### The longitudinal speed of sound, mean nearest-neighbour distance, effective electron mass and band gap of crystals of four elements from calculations

For 13 crystals of four elements, we compute the longitudinal speed of sound, mean nearest-neighbour distance, effective electron mass and band gap with AM05, using SIESTA 5.4.2, and collect the results in the table below.

```
crystal	longitudinal speed of sound (km/s)	mean nearest-neighbour distance (Å)	electron mass (mₑ)	band gap (eV)
Li2TaNbO6 (R3)	5.98	1.9368	1.224	3.4
Ba2TaAlO6 (Fm-3m)	6.47	2.1501	0.804	3.6
Li2TaSbO6 (R-3)	6.57	1.9843	0.635	2.7
ScIn2Cu3O6 (C2/m)	5.49	1.9165	0.587	1.1
TaAg2SbO6 (R-3)	5.68	2.0647	0.507	1.3
KLaBrN (R3m)	4.02	2.7911	0.438	2.2
RbKCd2F6 (Fm-3m)	4.45	2.4041	0.437	3.2
Ba2ScTaO6 (P4/mmm)	6.46	2.1642	0.431	1.0
K2TaSbO6 (Fm-3m)	7.33	2.1547	0.339	1.9
Mg3HgSe2S2 (Cmm2)	4.20	2.5122	0.175	1.7
ZnCdSn2O6 (R3)	5.38	2.0775	0.164	1.1
CsRbCd2Br6 (Fm-3m)	3.02	3.0044	0.130	0.5
NaLiHgTe2 (P-4m2)	2.98	2.8956	0.078	0.5
```

K2TaSbO6 has the highest longitudinal speed of sound in the table (7.33 km/s), and NaLiHgTe2 has the lowest longitudinal speed of sound (2.98 km/s). Crystals with a larger mean nearest-neighbour distance tend to have a lower longitudinal speed of sound. K2TaSbO6 does not follow this trend. Its mean nearest-neighbour distance is larger than that of ScIn2Cu3O6 (2.1547 Å against 1.9165 Å), but its longitudinal speed of sound is higher (7.33 km/s against 5.49 km/s). The same happens with Ba2ScTaO6 and ZnCdSn2O6. Ba2ScTaO6 has the larger mean nearest-neighbour distance, at 2.1642 Å compared with 2.0775 Å for ZnCdSn2O6, but its longitudinal speed of sound is higher, at 6.46 km/s against 5.38 km/s. The mean longitudinal speed of sound is 6.17 km/s for the 8 crystals that contain oxygen, compared with 3.73 km/s for the rest of the table.